For 9 crystals that contain bromine, the minimum direct gaps were calculated at the PBE level using GPAW 26.7.0. The results are collected in the following table. Before the calculations, each structure was relaxed using PBEsol. Note on the columns: the mean atomic mass is obtained from the formula, not from the calculations.

| crystal | minimum direct gap (eV) | mean atomic mass (u) |
|---|---|---|
| Cs2TeI3Br3 (R3m) | 1.82 | 113 |
| CdBiBrO2 (P2_1/m) | 2.87 | 87 |
| Cs2SeBr6 (Fm-3m) | 2.10 | 92 |
| K2SeBr6 (Fm-3m) | 1.97 | 71 |
| NaBr (rock salt) | 4.18 | 51 |
| NaAg2IBr2 (P3m1) | 1.38 | 88 |
| InTlBrCl (P4mm) | 1.24 | 109 |
| Cs2PdBr4 (P4/mmm) | 1.39 | 99 |
| Rb2SeBr6 (Fm-3m) | 2.02 | 81 |

Reading down the minimum direct gap column, the largest value is that of NaBr, 4.18 eV, and the smallest value is that of InTlBrCl, 1.24 eV. A larger minimum direct gap mostly goes with a lower mean atomic mass in this table. Compare Cs2TeI3Br3 and NaAg2IBr2: the minimum direct gap is 1.82 eV for Cs2TeI3Br3 and 1.38 eV for NaAg2IBr2, so Cs2TeI3Br3 has the larger minimum direct gap. Its mean atomic mass, however, is higher: 113 u against 88 u. The series K2SeBr6 1.97 eV, Rb2SeBr6 2.02 eV, Cs2SeBr6 2.10 eV varies only one element down a group of the periodic table. The minimum direct gap rises at every step.